Calculated band gap and formation energy for crystals of space group R-3 that contain tellurium

Using VASP, the band gap and formation energy of the 14 crystals of space group R-3 that contain tellurium collected in this table were computed with PBEsol. As for the mean atomic mass, it is fixed by the formula and does not depend on the calculations.

| crystal | mean atomic mass (u) | band gap (eV) | formation energy (eV/atom) |
|---|---|---|---|
| Co3TeO6 | 40.0 | 0.000 | -0.8320 |
| Mg6WTeO12 | 32.5 | 3.337 | -2.4295 |
| La2TeO6 | 55.7 | 3.653 | -2.5446 |
| AlInTe3 | 104.9 | 0.000 | -0.2793 |
| Bi2TeO6 | 71.3 | 2.656 | -1.1889 |
| Mn3TeO6 | 38.8 | 0.000 | -1.2918 |
| NdMo6Te8 | 116.0 | 0.000 | -0.4221 |
| Sc2TeO6 | 34.8 | 2.788 | -2.4560 |
| Mg6TeSO12 | 24.9 | 2.834 | -2.1696 |
| Ba2SrTeO6 | 58.6 | 3.401 | -2.4595 |
| Y2TeO6 | 44.6 | 2.971 | -2.5368 |
| PTe3H | 83.0 | 0.000 | 0.2925 |
| WTeO6 | 50.9 | 1.851 | -1.5571 |
| Cr2Te3 | 97.4 | 0.000 | -0.1404 |

There is a general tendency for the band gap to be smaller where the formation energy is higher. An exception is Mg6WTeO12: its formation energy (-2.4295 eV/atom) is higher than that of Sc2TeO6 (-2.4560 eV/atom), yet its band gap, 3.337 eV, is larger than that of Sc2TeO6 (2.788 eV). A mean band gap of 2.349 eV is found for the 10 entries that contain oxygen, while the remaining entries give 0.000 eV. Band gaps calculated with PBEsol are usually smaller than measured ones.